### Summary of calculated work function and density of states near the Fermi level in films with (010) faces

For 11 films with (010) faces, the table gives the work function and density of states near the Fermi level. These are calculated values, obtained with PBE in CP2K. All calculations start from structures relaxed with LDA.

| crystal | crystal structure | film | work function (eV) | DOS within 0.2 eV of the Fermi level (states/eV per atom) |
|---|---|---|---|---|
| VRuO4(010) | P2_1/c | 9.5 Å | 5.2 | 0.6 |
| NbW(010) | Cmmm | 4.5 Å | 4.5 | 1.2 |
| TiSi(010) | Cmmm | 4.1 Å | 3.7 | 0.5 |
| WSiGe(010) | Cmmm | 4.0 Å | 4.5 | 1.0 |
| VWO4(010) | Cmmm | 10.1 Å | 5.3 | 0.6 |
| NiPdGe2(010) | Pmc2_1 | 5.9 Å | 4.2 | 0.5 |
| NbWMo(010) | Fmm2 | 9.0 Å | 4.7 | 0.7 |
| Al2CoCu(010) | Cmmm | 5.6 Å | 4.3 | 0.8 |
| Hf2Ti7(010) | Amm2 | 6.8 Å | 4.2 | 1.9 |
| TiVCo2Si2(010) | P2_1/m | 7.2 Å | 4.6 | 1.1 |
| Ta2NbN3(010) | Ima2 | 8.9 Å | 4.6 | 0.5 |

In this table there is no clear relation between the density of states near the Fermi level and the work function. If we split the table, the 3 crystals that contain vanadium come to a mean work function of 5.0 eV, compared with 4.3 eV for the remaining ones.